Computed volume per atom and formation energy for crystals that contain oxygen

All values of volume per atom and formation energy in the table refer to 9 crystals that contain oxygen and were computed with VASP at the GAM level.

```
crystal      structure  volume per atom (Å³)  formation energy (eV/atom)
Y2O3             P-3m1                 14.01                       -3.08
KBaTa2O6         Fm-3m                 13.62                       -2.37
La2NiO4         I4/mmm                 14.01                       -2.25
BaSrSnO4        Cmc2_1                 16.46                       -2.09
KBaV2O6          Fm-3m                 12.07                       -1.99
AlWO4             C2/m                 10.20                       -1.91
Na2InH4BrO4     P4/nmm                 14.49                       -1.26
Na2InH4IO4      P4/nmm                 15.49                       -1.21
RuO2            rutile                 10.89                       -0.69
```

The formation energy ranges from -3.08 eV/atom for Y2O3 to -0.69 eV/atom for RuO2. Comparing the formation energy with the volume per atom, we find no clear trend in this table.